Crystals that contain antimony: density of states near the Fermi level, density and mean nearest-neighbour distance

The table lists density of states near the Fermi level, density and mean nearest-neighbour distance for 15 crystals that contain antimony. All values were calculated with PBEsol in VASP.

| crystal | DOS within 0.2 eV of the Fermi level (states/eV per atom) | density (g/cm³) | mean nearest-neighbour distance (Å) |
|---|---|---|---|
| Ru3Sb (Pmmn) | 0.98 | 11.913 | 2.6727 |
| Ti3W3Sb2 (R32) | 0.47 | 11.871 | 2.6058 |
| In3Ag3AuSb (Pmm2) | 0.35 | 9.726 | 2.8680 |
| Zn4Bi3Sb (P-6m2) | 0.36 | 8.973 | 2.7544 |
| Zr2AlSb3 (P-4m2) | 0.37 | 7.207 | 2.8906 |
| GaSbTe2Se (Imm2) | 0.35 | 6.580 | 2.8908 |
| Sb3Se2 (P-42_1m) | 0.37 | 6.055 | 2.6362 |
| AlGaInSb3 (I4mm) | 0.48 | 6.012 | 2.7376 |
| YSc3Sb4 (R-3m) | 0.18 | 5.784 | 2.9265 |
| GaIn3Sb4 (R3m) | 0.04 | 5.645 | 2.7562 |
| AlGa2SbN2 (P3m1) | 0.20 | 5.577 | 2.0646 |
| Ga3InSbN3 (Cm) | 0.18 | 5.469 | 2.0162 |
| Al2Ga2Sb3N (Pm) | 0.22 | 5.037 | 2.2957 |
| Al3GaSb3N (Cm) | 0.16 | 4.750 | 2.2885 |
| AlSb2P3 (P3m1) | 0.19 | 3.756 | 2.4757 |

In most cases, the crystal with the higher density also has the higher density of states near the Fermi level. In3Ag3AuSb and AlGaInSb3 go against this tendency. In3Ag3AuSb has the higher density of the two (9.726 g/cm³ against 6.012 g/cm³). Yet its density of states near the Fermi level is lower: 0.35 states/eV per atom against 0.48 states/eV per atom. Ru3Sb and AlSb2P3 mark the two ends of the density range. The value is 11.913 g/cm³ for Ru3Sb and 3.756 g/cm³ for AlSb2P3. Ru3Sb and Ti3W3Sb2 are close in density (11.913 g/cm³, 11.871 g/cm³) but not in density of states near the Fermi level (0.98 states/eV per atom, 0.47 states/eV per atom).